**Crystals of three elements: calculated formation energy, volume per atom and band gap**

The values in the table were obtained from r2SCAN calculations in VASP and cover the formation energy, volume per atom and band gap of 13 crystals of three elements. Unlike the other columns, the mean atomic mass did not come from the calculations. It followed directly from the formula.

```json
[
  {"crystal": "Mg5ZnO6", "structure": "C2/m", "formation energy (eV/atom)": -2.795, "volume per atom (Å³)": 9.3, "band gap (eV)": 4.43, "mean atomic mass (u)": 23.6},
  {"crystal": "ZrSiO4", "structure": "P2_12_12", "formation energy (eV/atom)": -3.123, "volume per atom (Å³)": 10.1, "band gap (eV)": 3.60, "mean atomic mass (u)": 30.6},
  {"crystal": "NaYO2", "structure": "P6_3/mmc", "formation energy (eV/atom)": -2.890, "volume per atom (Å³)": 17.0, "band gap (eV)": 2.38, "mean atomic mass (u)": 36.0},
  {"crystal": "MgZn4O5", "structure": "R-3m", "formation energy (eV/atom)": -1.854, "volume per atom (Å³)": 9.7, "band gap (eV)": 2.05, "mean atomic mass (u)": 36.6},
  {"crystal": "LuScS3", "structure": "Pnma", "formation energy (eV/atom)": -2.144, "volume per atom (Å³)": 21.4, "band gap (eV)": 1.98, "mean atomic mass (u)": 63.2},
  {"crystal": "Si8GeSn3", "structure": "C2", "formation energy (eV/atom)": 0.122, "volume per atom (Å³)": 23.6, "band gap (eV)": 0.49, "mean atomic mass (u)": 54.5},
  {"crystal": "Mg3SiSe", "structure": "P3m1", "formation energy (eV/atom)": -0.424, "volume per atom (Å³)": 22.2, "band gap (eV)": 0.21, "mean atomic mass (u)": 36.0},
  {"crystal": "Al3Pd4Si", "structure": "R3", "formation energy (eV/atom)": -0.829, "volume per atom (Å³)": 14.2, "band gap (eV)": 0.00, "mean atomic mass (u)": 66.8},
  {"crystal": "HfTiSi2", "structure": "P2_1/m", "formation energy (eV/atom)": -0.807, "volume per atom (Å³)": 15.9, "band gap (eV)": 0.00, "mean atomic mass (u)": 70.6},
  {"crystal": "Mn4Ga5Ni", "structure": "P4/mmm", "formation energy (eV/atom)": -0.247, "volume per atom (Å³)": 13.2, "band gap (eV)": 0.00, "mean atomic mass (u)": 62.7},
  {"crystal": "Nb6AlSn", "structure": "Pm-3", "formation energy (eV/atom)": -0.224, "volume per atom (Å³)": 18.0, "band gap (eV)": 0.00, "mean atomic mass (u)": 87.9},
  {"crystal": "Al2Cu5Ag", "structure": "R-3m", "formation energy (eV/atom)": -0.117, "volume per atom (Å³)": 12.9, "band gap (eV)": 0.00, "mean atomic mass (u)": 59.9},
  {"crystal": "Ti3NbAl12", "structure": "Im-3m", "formation energy (eV/atom)": -0.391, "volume per atom (Å³)": 15.5, "band gap (eV)": 0.00, "mean atomic mass (u)": 35.0}
]
```

Across the table, the band gap was generally smaller for crystals whose formation energy was higher. The tendency did not hold for Si8GeSn3 and Al3Pd4Si. Although the formation energy of Si8GeSn3 was higher (0.122 eV/atom, compared with -0.829 eV/atom), its band gap came out larger (0.49 eV, compared with 0.00 eV). Averaged over the 4 crystals that contain oxygen, the band gap was 3.11 eV. For the other crystals, the mean was 0.30 eV.